**Calculated maximum shift of a host atom, defect formation energy and outward shift of the neighbours for silicon vacancies in crystals that contain silicon**

The 16 silicon vacancies in crystals that contain silicon in the following table were each treated with MACE-MPA-0 in MACE, and the table shows the calculated maximum shift of a host atom, defect formation energy and outward shift of the neighbours.

<table>
<tr><th>crystal</th><th>crystal structure</th><th>defect</th><th>max. shift of a host atom (Å)</th><th>defect formation energy (eV)</th><th>mean outward shift of neighbours (Å)</th></tr>
<tr><td>Si2C</td><td>Imm2</td><td>Si vacancy (next to 2 C), cell of 29 atoms</td><td>0.55</td><td>0.83</td><td>0.5</td></tr>
<tr><td>ZnSiO3</td><td>Imm2</td><td>Si vacancy (site 2 of 2), cell of 29 atoms</td><td>1.00</td><td>11.68</td><td>0.2</td></tr>
<tr><td>WSiC2</td><td>P6_3mc</td><td>Si vacancy, cell of 31 atoms</td><td>0.25</td><td>4.91</td><td>0.2</td></tr>
<tr><td>SiC</td><td>P6_3mc</td><td>Si vacancy (site 2 of 2), cell of 31 atoms</td><td>0.20</td><td>6.19</td><td>0.2</td></tr>
<tr><td>Si14SnC</td><td>P-42m</td><td>Si vacancy (site 2 of 5), cell of 31 atoms</td><td>0.09</td><td>2.14</td><td>0.1</td></tr>
<tr><td>CoSi2</td><td>fluorite</td><td>Si vacancy, cell of 47 atoms</td><td>0.02</td><td>1.40</td><td>0.0</td></tr>
<tr><td>HfTiSi4</td><td>P2_1/m</td><td>Si vacancy (site 2 of 4), cell of 23 atoms</td><td>0.10</td><td>1.78</td><td>0.0</td></tr>
<tr><td>ZrTiSi4</td><td>Amm2</td><td>Si vacancy (site 4 of 4), cell of 29 atoms</td><td>0.13</td><td>1.88</td><td>0.0</td></tr>
<tr><td>Be2Si2As3P</td><td>Pm</td><td>Si vacancy (next to 3 As and 1 P), cell of 31 atoms</td><td>0.38</td><td>2.11</td><td>-0.1</td></tr>
<tr><td>Mn3Si</td><td>Fm-3m</td><td>Si vacancy, cell of 31 atoms</td><td>0.11</td><td>1.77</td><td>-0.1</td></tr>
<tr><td>Si9Sn</td><td>Cm</td><td>Si vacancy (site 8 of 9), cell of 29 atoms</td><td>0.24</td><td>2.64</td><td>-0.2</td></tr>
<tr><td>Si</td><td>P6_3/mmc</td><td>Si vacancy, cell of 35 atoms</td><td>0.27</td><td>2.74</td><td>-0.2</td></tr>
<tr><td>Si3Ge</td><td>R-3m</td><td>Si vacancy (next to 3 Ge and 1 Si), cell of 31 atoms</td><td>0.30</td><td>2.16</td><td>-0.3</td></tr>
<tr><td>Si7Ge3</td><td>C2</td><td>Si vacancy (site 3 of 4), cell of 39 atoms</td><td>0.33</td><td>2.36</td><td>-0.3</td></tr>
<tr><td>Si8GeSn3</td><td>Cm</td><td>Si vacancy (site 1 of 8), cell of 35 atoms</td><td>0.82</td><td>1.39</td><td>-0.3</td></tr>
<tr><td>SiGe</td><td>P3m1</td><td>Si vacancy (site 3 of 6), cell of 35 atoms</td><td>1.94</td><td>2.14</td><td>-0.6</td></tr>
</table>

At the top of the range for defect formation energy is the Si vacancy in ZnSiO3, with 11.68 eV. At the bottom is the Si vacancy in Si2C, with 0.83 eV. Knowing the defect formation energy of a crystal in this table tells us little about its maximum shift of a host atom. The Si vacancy in CoSi2 and the Si vacancy in Si8GeSn3 have nearly the same defect formation energy (1.40 eV and 1.39 eV), but clearly different values of maximum shift of a host atom: 0.02 Å and 0.82 Å.